Degree of spin polarisation near the Fermi level, maximum atomic spin moment and density of states near the Fermi level of crystals that contain titanium

The table below lists degree of spin polarisation near the Fermi level, maximum atomic spin moment and density of states near the Fermi level for 7 crystals that contain titanium, calculated with BLYP in SIESTA. The calculations used structures previously relaxed with PBEsol. Mean atomic mass is taken from the formula and is not an output of the calculations.

| crystal | structure | degree of spin polarisation (%) | max. spin moment of an atom (μB) | DOS within 0.2 eV of the Fermi level (states/eV per atom) | mean atomic mass (u) |
|---|---|---|---|---|---|
| Ti2Co | I4/mmm | 5.06 | 0.25 | 0.9 | 52 |
| TiCu2Au | P4/mmm | 25.98 | 0.42 | 0.8 | 93 |
| TiNbO4 | I-4m2 | 52.59 | 0.36 | 0.6 | 34 |
| TiFeSb | half-Heusler | 71.22 | 1.15 | 0.9 | 75 |
| TiTaO4 | R-3m | 91.62 | 0.79 | 0.7 | 49 |
| TiVO4 | Cmmm | 99.42 | 0.92 | 0.5 | 27 |
| TiVO4 | R-3m | 100.00 | 1.03 | 0.5 | 27 |

Maximum atomic spin moment is largest for TiFeSb (1.15 μB) and smallest for Ti2Co (0.25 μB). The table shows a tendency for degree of spin polarisation near the Fermi level to be higher where maximum atomic spin moment is larger. TiFeSb and TiVO4 (Cmmm) run against this tendency. TiFeSb has the larger maximum atomic spin moment, 1.15 μB against 0.92 μB, yet its degree of spin polarisation near the Fermi level is lower: 71.22 % against 99.42 %.